Crystals of space group Pmm2: Young's modulus, Debye temperature and minimum optical phonon frequency

The table lists the Young's modulus, Debye temperature and minimum optical phonon frequency of 17 crystals of space group Pmm2. All values were calculated with PET-OMat-S in UPET.

| crystal | Young's modulus (GPa) | elastic Debye temperature (K) | min. optical phonon at Γ (cm⁻¹) |
|---|---|---|---|
| Ta2NbVN4 | 539 | 668.95 | 179.24 |
| NiIrRu2 | 336 | 424.19 | 117.46 |
| NbCo2Ru | 279 | 465.89 | 101.42 |
| TaNb3As2P2 | 245 | 441.91 | 74.26 |
| FeNi2Pd | 202 | 418.72 | 118.41 |
| MnNi4PdPt2 | 197 | 346.34 | 88.76 |
| MnCoPdPt5 | 191 | 282.34 | 71.10 |
| Fe2PdPt | 173 | 323.07 | 63.25 |
| AlNi2Cu | 171 | 434.35 | 136.38 |
| TiAlRu6 | 146 | 319.39 | 89.56 |
| Ni5PdSn2 | 138 | 321.33 | 89.45 |
| Cu2AgPt | 120 | 260.28 | 84.22 |
| Ga5InP6 | 110 | 386.91 | 59.31 |
| Al8As7P | 101 | 396.73 | 70.21 |
| Si3Sn4C | 81 | 292.33 | 38.23 |
| AlTlAsP | 75 | 261.46 | 58.76 |
| Cd2Hg2Te2SeS | 36 | 153.02 | 20.20 |

Crystals with a higher Young's modulus mostly have a higher minimum optical phonon frequency as well. TaNb3As2P2 and AlNi2Cu break the pattern. The Young's modulus is 245 GPa for TaNb3As2P2 and 171 GPa for AlNi2Cu. The minimum optical phonon frequency is 74.26 cm⁻¹ for TaNb3As2P2 and 136.38 cm⁻¹ for AlNi2Cu, so that of TaNb3As2P2 is lower. This is not the only exception. For MnCoPdPt5 and Ni5PdSn2, the Young's modulus is 191 GPa and 138 GPa, so MnCoPdPt5 has the higher Young's modulus. The minimum optical phonon frequency is 71.10 cm⁻¹ for MnCoPdPt5 and 89.45 cm⁻¹ for Ni5PdSn2, so the minimum optical phonon frequency of MnCoPdPt5 is lower. Fe2PdPt and AlNi2Cu have nearly the same Young's modulus, 173 GPa and 171 GPa. Their minimum optical phonon frequency differs clearly: 63.25 cm⁻¹ against 136.38 cm⁻¹.